Table of degree of spin polarisation near the Fermi level and lattice parameter a for crystals of space group I4/m that contain oxygen

The following table holds the degree of spin polarisation near the Fermi level and lattice parameter a of 6 crystals of space group I4/m that contain oxygen. Each value was obtained from a PBEsol calculation in Quantum ESPRESSO 7.5.

<table>
<tr><th>crystal</th><th>degree of spin polarisation (%)</th><th>a (Å)</th></tr>
<tr><td>Sr2LiRuO6</td><td>21.33</td><td>5.4496</td></tr>
<tr><td>Sr2NiReO6</td><td>59.41</td><td>5.5105</td></tr>
<tr><td>Sr2MgReO6</td><td>62.44</td><td>5.5331</td></tr>
<tr><td>La2AlRuO6</td><td>84.19</td><td>5.4081</td></tr>
<tr><td>RuSnPb2O6</td><td>90.24</td><td>5.6042</td></tr>
<tr><td>La2InRuO6</td><td>98.34</td><td>5.6288</td></tr>
</table>

As a rule, a higher degree of spin polarisation near the Fermi level goes with a larger lattice parameter a, though the rule need not hold for every pair. The tendency does not hold for La2AlRuO6 and Sr2NiReO6. Although the degree of spin polarisation near the Fermi level is higher for La2AlRuO6, at 84.19 % compared with 59.41 %, its lattice parameter a of 5.4081 Å is smaller than the 5.5105 Å of Sr2NiReO6.

At 98.34 %, the degree of spin polarisation near the Fermi level of La2InRuO6 is the highest in the table. At the other end stands Sr2LiRuO6, with 21.33 %. A mean degree of spin polarisation near the Fermi level of 47.73 % holds for the 3 crystals that contain strontium. The rest have a mean of 90.92 %. A calculation of this kind does not prove that a crystal can be made. Some of the crystals here exist only on paper.